**Calculated distance to the site's neighbours and change in volume per atom for point defects in crystals that contain calcium**

Calculations with PET-OMAD-S in UPET provide the distance to the site's neighbours and change in volume per atom of 13 point defects in crystals that contain calcium, which are given in the table below.

| crystal | crystal structure | defect | mean distance to neighbours (Å) | change in volume (%) |
|---|---|---|---|---|
| CaCuP | P6_3/mmc | 25% Ge | 2.312 | 3.4 |
| CaFe2As2 | I4/mmm | 25% Ru | 2.374 | 3.2 |
| Ca2AlCd2As | P-6 | Pb-doped, cell of 36 atoms | 3.082 | 1.5 |
| Ca2Al7Cu | Cmm2 | Sn-doped, cell of 30 atoms | 2.732 | 1.4 |
| CaZn2Sb2 | P-3m1 | Sr-doped, cell of 30 atoms | 3.243 | 1.1 |
| CaHgSO | P6_3mc | Y-doped, +1.6% biaxial strain in the (0001) plane, cell of 32 atoms | 2.204 | 0.3 |
| Ca2Ge | Pnma | 25% As | 3.192 | 0.3 |
| CaAl2Ge2 | P-3m1 | Zn-doped, cell of 30 atoms | 2.567 | -0.2 |
| CaB6 | Pm-3m | 2.08% C | 1.657 | -0.6 |
| CaIn2 | P6_3/mmc | Sc-doped, cell of 36 atoms | 3.418 | -1.3 |
| Ca3Hf3Sn2C2 | P-4m2 | 16.7% Ta | 2.236 | -1.5 |
| CaPd2Ge2 | I4/mmm | Hf-doped, cell of 25 atoms | 3.225 | -2.6 |
| CaTl | CsCl type | 12.5% Hf | 3.142 | -3.4 |

Sorting the crystals by distance to the site's neighbours gives no recognizable order in the change in volume per atom. Ca2Ge with 25% As and CaTl with 12.5% Hf have nearly the same distance to the site's neighbours (3.192 Å and 3.142 Å) but clearly different changes in volume per atom: 0.3 % and -3.4 %.